For 9 point defects in crystals that contain zinc, distance to the site's neighbours and change in volume per atom were calculated with PBEsol in VASP. The table sums up what came out.

```
crystal      crystal structure                                             defect  mean distance to neighbours (Å)  change in volume (%)
Zn3Te2Se                  P3m1                                           16.7% Ga                           2.7559                   3.1
Zn3Te2S                   P3m1                                             25% Sb                           2.6206                   2.6
Zn2TeS                     R3m                         In-doped, cell of 28 atoms                           2.7561                   2.6
MgZnO2                    C2/m                          H-doped, cell of 36 atoms                           2.2236                   2.0
ZnO                     I4/mmm  12.5% Fe, −0.8% biaxial strain in the (001) plane                           2.1328                   0.5
ZnCd2HgS4                 P3m1                         Ag-doped, cell of 32 atoms                           2.4603                  -1.0
Zn3CdHg2S6                P3m1                          B-doped, cell of 36 atoms                           1.9955                  -1.4
Zn3Al2S6                    R3                          N-doped, cell of 33 atoms                           1.9145                  -1.8
MgZn3Hg2Te6                 Cm                                           8.33% As                           2.5292                  -2.2
```

Of all the crystals listed, In-doped Zn2TeS has the largest distance to the site's neighbours (2.7561 Å) and N-doped Zn3Al2S6 the smallest (1.9145 Å). Sorting by distance to the site's neighbours mostly sorts by change in volume per atom as well: crystals with a larger distance to the site's neighbours generally show a larger change in volume per atom. MgZn3Hg2Te6 with 8.33% As goes against this: its distance to the site's neighbours is larger than that of ZnO with 12.5% Fe (2.5292 Å against 2.1328 Å), yet its change in volume per atom is smaller (-2.2 % against 0.5 %). The 4 crystals that contain tellurium have a mean distance to the site's neighbours of 2.6654 Å, against 2.1453 Å for the rest.